For 20 point defects in crystals that contain tantalum, change in volume per atom and distance to the site's neighbours were calculated with PBE, using VASP 6.6.1. The results are collected below.

```
crystal	crystal structure	defect	change in volume (%)	mean distance to neighbours (Å)
HfTaSi	Fmmm	8.33% Nb	0.065	3.0957
Ta4Zn5	I4/mmm	10% Ag	1.162	2.9276
TaAl3	Cu3Au type	Au-doped, cell of 32 atoms	0.228	2.8494
Ta	bcc	V-doped, cell of 32 atoms	-0.744	2.8205
Ta2AsP	Imm2	20% Se	1.071	2.6196
Ta2Nb4CN2	C2	25% Pb	7.176	2.5884
Ta2Si	antifluorite	P-doped, cell of 24 atoms	-0.631	2.5783
TaNbAsP	Pc	Mo-doped, cell of 32 atoms	-0.546	2.5569
LuTaO4	C2/c	Sr-doped, cell of 24 atoms	4.506	2.5061
TaAs	WC type	25% C, +1.5% biaxial strain in the (0001) plane	-4.687	2.4789
Ta2NbC3	I4/mmm	N-doped, cell of 30 atoms	-0.217	2.2791
Ta5NbC6	Pmmm	10% Mo	-0.505	2.2510
Ta2NbSiC2	I4mm	Hf-doped, cell of 30 atoms	0.607	2.2271
Ta2W3N5	P-6m2	6.67% C	0.289	2.2213
Ta2WMoN4	P-6m2	Hf-doped, cell of 32 atoms	0.828	2.2095
Li5TaO5	C2/m	10% F	1.456	2.1997
BaSrTa2O6	P4/mmm	8.33% N	0.104	2.0004
Ba2HfTaO6	P4/mmm	3.33% N	0.153	1.9926
Ta2O5	Pmmn	12.5% Mo	-0.215	1.9842
TaB2	P6/mmm	12.5% P, +0.75% biaxial strain in the (0001) plane	5.053	1.9044
```

The change in volume per atom ranges from −4.687 % for TaAs with 25% C to 7.176 % for Ta2Nb4CN2 with 25% Pb. Compared crystal by crystal, distance to the site's neighbours and change in volume per atom follow no recognizable pattern. Ta2Nb4CN2 with 25% Pb and Mo-doped TaNbAsP have nearly the same distance to the site's neighbours (2.5884 Å and 2.5569 Å) but clearly different changes in volume per atom (7.176 % and −0.546 %).